## Computed effective hole mass and band gap of crystals that contain strontium

Calculations with WC, performed in FLEUR, yield the effective hole mass and band gap of the 6 crystals that contain strontium listed below. All calculations use structures relaxed beforehand with PBEsol. Unlike the other columns, the mean atomic mass is obtained from the formula and not from calculation.

| crystal | mean atomic mass (u) | hole mass (mₑ) | band gap (eV) |
|---|---|---|---|
| Sr2TiO4 (I4/mmm) | 41 | 1.5 | 2.00 |
| Sr2PdTeO6 (I4/m) | 51 | 1.3 | 0.94 |
| Sr2HfPbO6 (Fm-3m) | 66 | 1.2 | 2.62 |
| SrZrAl2O6 (P4/mmm) | 33 | 0.8 | 1.74 |
| SrCaMg4Sb4 (C2/m) | 71 | 0.2 | 0.81 |
| SrPb3Se2S2 (R-3m) | 116 | 0.2 | 0.68 |

The largest band gap in the table belongs to Sr2HfPbO6, with 2.62 eV, and the smallest to SrPb3Se2S2, with 0.68 eV. A larger effective hole mass goes, as a rule, with a larger band gap. A counterexample is provided by Sr2TiO4 and Sr2HfPbO6. The effective hole mass is 1.5 mₑ for Sr2TiO4 and 1.2 mₑ for Sr2HfPbO6, so that of Sr2TiO4 is larger. The band gap is 2.00 eV for Sr2TiO4 and 2.62 eV for Sr2HfPbO6, so that of Sr2TiO4 is smaller.